Calculated change in volume per atom and maximum atomic spin moment of point defects in crystals that contain tungsten

For 8 point defects in crystals that contain tungsten, the table gives the change in volume per atom and maximum atomic spin moment. These are calculated values, obtained with r2SCAN in VASP.

```json
[
  {"crystal": "TiTa3W2N6", "crystal structure": "P3m1", "defect": "16.7% P", "change in volume (%)": 6.2, "max. spin moment of an atom (μB)": 0.5},
  {"crystal": "Ca3WO6", "crystal structure": "P2_1/c", "defect": "4.17% Cl", "change in volume (%)": 3.1, "max. spin moment of an atom (μB)": 0.6},
  {"crystal": "WSi2", "crystal structure": "I4/mmm", "defect": "Mo-doped, cell of 27 atoms", "change in volume (%)": 2.1, "max. spin moment of an atom (μB)": 1.1},
  {"crystal": "WSnO5", "crystal structure": "Pm", "defect": "Ta-doped, cell of 28 atoms", "change in volume (%)": 0.6, "max. spin moment of an atom (μB)": 0.2},
  {"crystal": "BaWO4", "crystal structure": "I4_1/a", "defect": "Nb-doped, cell of 24 atoms", "change in volume (%)": 0.3, "max. spin moment of an atom (μB)": 0.2},
  {"crystal": "Ba2ZnWO6", "crystal structure": "Fm-3m", "defect": "V-doped, cell of 40 atoms", "change in volume (%)": -1.2, "max. spin moment of an atom (μB)": 0.1},
  {"crystal": "WSiGe", "crystal structure": "Amm2", "defect": "25% Mn", "change in volume (%)": -1.8, "max. spin moment of an atom (μB)": 1.6},
  {"crystal": "Sr2NiWO6", "crystal structure": "I4/m", "defect": "16.7% N", "change in volume (%)": -3.0, "max. spin moment of an atom (μB)": 1.0}
]
```

At 6.2 %, TiTa3W2N6 with 16.7% P tops the table in change in volume per atom, while Sr2NiWO6 with 16.7% N sits at the bottom with -3.0 %. Knowing the change in volume per atom of a crystal here tells you little about its maximum atomic spin moment, because the two do not track each other in any clear way.